The numbers below are calculated, not measured. They give density, volume per atom and Fermi velocity for 13 crystals that contain nitrogen, from vdW-DF-cx runs in SIESTA.

| crystal | structure | density (g/cm³) | volume per atom (Å³) | mean Fermi velocity (×10⁵ m/s) |
|---|---|---|---|---|
| TaN | rock salt | 15.276 | 10.6 | 9.8 |
| HfN | rock salt | 13.849 | 11.5 | 11.2 |
| WMoN2 | Pmm2 | 12.602 | 10.1 | 5.5 |
| ZrNbCN | P4/mmm | 7.506 | 11.6 | 7.8 |
| Zr2CN | P4/mmm | 6.984 | 12.4 | 8.1 |
| VN | rock salt | 6.277 | 8.6 | 4.4 |
| VN | P4/nmm | 6.264 | 8.6 | 4.6 |
| In2SbN | P-4m2 | 6.186 | 24.5 | 5.1 |
| AlAuNCl | R3m | 5.904 | 19.2 | 2.2 |
| CoN2 | CdI2 type | 5.794 | 8.3 | 3.2 |
| Cu2NF | P-4m2 | 5.733 | 11.6 | 3.6 |
| In2PN | P-6m2 | 4.708 | 24.2 | 2.3 |
| AlCuBrN | R3m | 4.601 | 16.6 | 3.2 |

HfN has the highest Fermi velocity, at 11.2 ×10⁵ m/s. AlAuNCl has the lowest, at 2.2 ×10⁵ m/s. If you sort by density, the Fermi velocity mostly rises along with it. A higher density tends to mean a higher Fermi velocity. It doesn't hold for every pair. AlAuNCl has a density of 5.904 g/cm³ and AlCuBrN one of 4.601 g/cm³. Still, the Fermi velocity of AlAuNCl (2.2 ×10⁵ m/s) is lower than that of AlCuBrN (3.2 ×10⁵ m/s).